### Tabulated density and density of states near the Fermi level for elemental crystals

For 10 elemental crystals, the density and density of states near the Fermi level were computed with GPAW 26.7.0 using PBEsol. The values are collected in the table below.

<table>
<tr><th>crystal</th><th>structure</th><th>density (g/cm³)</th><th>DOS within 0.2 eV of the Fermi level (states/eV per atom)</th></tr>
<tr><td>Rb</td><td>I4/mmm</td><td>1.67</td><td>0.9</td></tr>
<tr><td>Al</td><td>Ia-3</td><td>1.94</td><td>0.6</td></tr>
<tr><td>Nb</td><td>hcp</td><td>8.59</td><td>1.4</td></tr>
<tr><td>Na</td><td>C2/m</td><td>1.05</td><td>0.5</td></tr>
<tr><td>Sn</td><td>R-3m</td><td>7.13</td><td>0.5</td></tr>
<tr><td>Co</td><td>P6_3/mmc</td><td>9.35</td><td>0.9</td></tr>
<tr><td>Al</td><td>R-3c</td><td>2.68</td><td>0.4</td></tr>
<tr><td>Zn</td><td>Fmmm</td><td>7.47</td><td>0.2</td></tr>
<tr><td>Pb</td><td>I4_1/amd</td><td>11.14</td><td>0.6</td></tr>
<tr><td>Ga</td><td>Cmce</td><td>5.97</td><td>0.2</td></tr>
</table>

The highest density in the table, 11.14 g/cm³, belongs to Pb, whereas Na has the lowest, 1.05 g/cm³. In this set, knowing the density of states near the Fermi level of a crystal says little about its density.